Here we compare band gaps for 14 crystals that contain magnesium. The values come from calculations with HSE06, run in the unnamed code. The geometry was not relaxed here. That step used r2SCAN beforehand. Unlike the other values, the mean atomic mass is not computed. It is read off the formula.

| crystal | mean atomic mass (u) | band gap (eV) |
|---|---|---|
| La2MgSiO6 (R-3) | 42.6 | 5.416 |
| MgGeO3 (Cmcm) | 29.0 | 4.733 |
| MgSiSnO5 (Amm2) | 31.4 | 4.150 |
| Mg3ZnS4 (P-43m) | 33.3 | 4.101 |
| Mg2TaAlO6 (Fm-3m) | 35.3 | 3.135 |
| Mg2GaAgSe4 (I-42m) | 67.8 | 2.488 |
| Mg2ZnCd2Te5 (R3m) | 97.7 | 1.967 |
| MgGeAsP (I2_12_12_1) | 50.7 | 1.964 |
| MgSiN2 (P-6m2) | 20.1 | 1.686 |
| MgCdSn2P4 (I-4) | 62.3 | 1.672 |
| MgZnCd2O4 (P3m1) | 47.3 | 1.528 |
| Mg6Te5Se (C2/m) | 71.9 | 1.171 |
| MgPb2Te2Se (I4/mmm) | 128.8 | 1.086 |
| MgAg2SnTe4 (I-42m) | 108.6 | 0.821 |

Band gap spans from 0.821 eV for MgAg2SnTe4 to 5.416 eV for La2MgSiO6. So La2MgSiO6 has the largest band gap and MgAg2SnTe4 the smallest band gap. Mean atomic mass and band gap tend to move in opposite directions. Where the mean atomic mass is higher, the band gap is mostly smaller.

Take La2MgSiO6 and MgSiN2. La2MgSiO6 has the higher mean atomic mass, 42.6 u against 20.1 u. But its band gap is larger, 5.416 eV against 1.686 eV. The 5 crystals that contain oxygen have a mean band gap of 3.792 eV. The others average 1.884 eV.